The table lists the distance to the site's neighbours, density of states near the Fermi level and change in volume per atom of 9 point defects in crystals that contain sulfur. All values were calculated with PBE+D3(BJ) in the unnamed plane-wave code.

```
crystal    crystal structure                      defect  mean distance to neighbours (Å)  DOS within 0.4 eV of the Fermi level (states/eV per atom)  change in volume (%)
NbMoSe2S2              P-6m2                      25% Bi                            2.990                                                        0.5                  4.08
TaMoS4                 P-6m2   I-doped, cell of 24 atoms                            2.811                                                        0.3                  3.69
GeSeS                  P-3m1                    12.5% In                            2.665                                                        0.2                  1.66
Hf2Te2SeS                 Cm  Cl-doped, cell of 24 atoms                            2.652                                                        0.2                  0.14
Pt3Se4S2                P3m1  Br-doped, cell of 36 atoms                            2.641                                                        0.3                  2.07
NbSnSeS3                P3m1                    16.7% Cl                            2.621                                                        0.4                  1.68
Pt2TeSeS2                 Pm                    12.5% As                            2.507                                                        0.2                 -0.71
NbWSe2S2               P-6m2   P-doped, cell of 24 atoms                            2.447                                                        0.5                 -0.73
TaMo3S8                P-6m2                     3.12% N                            2.011                                                        0.2                 -0.38
```

In most pairs of crystals, the one with the larger change in volume per atom also has the larger distance to the site's neighbours. Compare Br-doped Pt3Se4S2 with GeSeS with 12.5% In. With 2.07 % against 1.66 %, Br-doped Pt3Se4S2 has the larger change in volume per atom. Its distance to the site's neighbours, however, is smaller, at 2.641 Å against 2.665 Å. The tendency also fails for NbSnSeS3 with 16.7% Cl and Cl-doped Hf2Te2SeS. With 1.68 % against 0.14 %, NbSnSeS3 with 16.7% Cl has the larger change in volume per atom, but its distance to the site's neighbours is smaller: 2.621 Å compared with 2.652 Å for Cl-doped Hf2Te2SeS.